For 18 crystals that contain mercury, the following table gives the formation energy, density and mean nearest-neighbour distance as calculated with SevenNet-0 in SevenNet.

| crystal | structure | formation energy (eV/atom) | density (g/cm³) | mean nearest-neighbour distance (Å) |
|---|---|---|---|---|
| MgHgNF | P3m1 | −0.720 | 6.74 | 2.042 |
| ZnHgO2 | P-4m2 | −0.815 | 8.13 | 2.084 |
| TiHgSbN | P3m1 | 0.120 | 6.87 | 2.202 |
| Cu2HgSnS4 | I-4 | −0.298 | 5.43 | 2.373 |
| ZnHgS2 | P3m1 | −0.431 | 5.83 | 2.419 |
| Ca2CrHgS4 | P4/mmm | −1.054 | 3.66 | 2.464 |
| Hg2AsF | P3m1 | −0.407 | 8.63 | 2.478 |
| CrHgPb2S4 | P4/mmm | −0.357 | 6.27 | 2.509 |
| CdHgS2 | R3m | −0.380 | 5.86 | 2.583 |
| CdHgS2 | P3m1 | −0.380 | 5.85 | 2.585 |
| Cd4Hg4SeS7 | Pm | −0.387 | 5.95 | 2.592 |
| Zn7HgTe8 | Pm | −0.451 | 5.74 | 2.685 |
| Zn3HgTe4 | R3m | −0.407 | 6.04 | 2.699 |
| Mg4HgTe5 | I-4 | −0.751 | 4.44 | 2.822 |
| Cs2HgPdI5Cl | Fmm2 | −0.979 | 4.77 | 2.910 |
| HgSn3Te3Se | Amm2 | −0.287 | 6.68 | 2.941 |
| HgPtPb4 | I422 | −0.010 | 12.46 | 3.074 |
| Hg3Pb3Te5S | Pmmm | −0.179 | 8.38 | 3.084 |

In this table, the mean nearest-neighbour distance does not follow the formation energy in any clear way. The mean nearest-neighbour distance ranges from 2.042 Å for MgHgNF to 3.084 Å for Hg3Pb3Te5S.